# Fermi velocity and density of states near the Fermi level across crystals of space group P-4m2

Here are Fermi velocity and density of states near the Fermi level for 9 crystals of space group P-4m2. None of these are measured. They were calculated with LDA in GPAW. The structures used here come from an earlier relaxation with PBEsol. The mean atomic mass does not depend on the method. It follows from the formula.

```
crystal  mean Fermi velocity (×10⁵ m/s)  mean atomic mass (u)  DOS within 0.2 eV of the Fermi level (states/eV per atom)
BeCuS2                              3.1                    34                                                       0.55
Ni2NCl                              1.5                    42                                                       0.54
BeSnS2                              3.7                    48                                                       0.25
CuAsS2                              6.0                    51                                                       0.27
Sn2NCl                              4.1                    72                                                       0.30
CuAsSe2                             3.9                    74                                                       0.36
CrCuTe2                             3.8                    93                                                       0.50
CuAsTe2                             4.1                    98                                                       0.26
Pb2NCl                              3.5                   116                                                       0.48
```

There is a tendency here. A higher Fermi velocity mostly means a lower density of states near the Fermi level. Compare Sn2NCl with BeSnS2. Sn2NCl has the higher Fermi velocity: 4.1 ×10⁵ m/s against 3.7 ×10⁵ m/s. Its density of states near the Fermi level is higher, though: 0.30 states/eV per atom against 0.25 states/eV per atom. Consider CuAsS2 6.0 ×10⁵ m/s, CuAsSe2 3.9 ×10⁵ m/s, CuAsTe2 4.1 ×10⁵ m/s. Here the Fermi velocity changes direction along the group. CuAsS2 has the highest Fermi velocity, at 6.0 ×10⁵ m/s. Ni2NCl has the lowest, at 1.5 ×10⁵ m/s.